Films with (11-20) faces and their surface energy and mean nearest-neighbour distance

The following table contains calculated surface energy and mean nearest-neighbour distance for 11 films with (11-20) faces. All calculations used PET-OMat-S and were run in UPET.

```
crystal           crystal structure   film  surface energy (J/m²)  mean nearest-neighbour distance (Å)
Ti3NbN4(11-20)                 R-3m  7.4 Å                    2.4                                 2.04
Al3CuAg(11-20)                 P3m1  4.2 Å                    0.8                                 2.57
Ti2Al3Co3(11-20)                R3m  6.9 Å                    1.3                                 2.49
Al2PN(11-20)                    R3m  8.6 Å                    0.5                                 1.99
YScAlN3(11-20)                 P3m1  6.4 Å                    1.7                                 2.01
GeC(11-20)                     R-3m  9.8 Å                    1.5                                 1.75
AlBN2(11-20)                    R3m  7.2 Å                    1.1                                 1.63
Si2GeC(11-20)                  P3m1  8.5 Å                    0.3                                 2.02
ZnBeS2(11-20)                   R3m  7.2 Å                    0.4                                 2.12
Al2Cu(11-20)              CdI2 type  7.1 Å                    1.1                                 2.51
ZrWC2(11-20)                  P-6m2  4.6 Å                    2.9                                 2.05
```

Across the table, the mean nearest-neighbour distance is largest for Al3CuAg(11-20) (2.57 Å) and smallest for AlBN2(11-20) (1.63 Å). The data do not reveal any clear connection between the surface energy and the mean nearest-neighbour distance.